Each row of the table belongs to one of 7 crystals of space group Pm-3m that contain carbon and gives lattice parameter a, formation energy and density of states near the Fermi level, calculated with LDA in Quantum ESPRESSO 7.5.

| crystal | a (Å) | formation energy (eV/atom) | DOS within 0.2 eV of the Fermi level (states/eV per atom) |
|---|---|---|---|
| MgNi3C | 3.7348 | -0.18 | 0.8 |
| V4C3N | 4.0767 | -0.76 | 0.6 |
| Ti4C3N | 4.2379 | -1.29 | 0.2 |
| Sc3PbC | 4.4589 | -0.80 | 0.5 |
| Hf4C3N | 4.5499 | -1.37 | 0.2 |
| Zr4C3N | 4.6135 | -1.29 | 0.2 |
| LaSc3C | 4.6194 | -0.10 | 1.3 |

The formation energy and the density of states near the Fermi level tend to rise together: a crystal whose formation energy is higher usually has a higher density of states near the Fermi level. A mean formation energy of -1.18 eV/atom belongs to the 4 crystals that contain nitrogen. For the remaining crystals it is -0.36 eV/atom. Looking at the formation energy alone, the range runs from -1.37 eV/atom for Hf4C3N to -0.10 eV/atom for LaSc3C.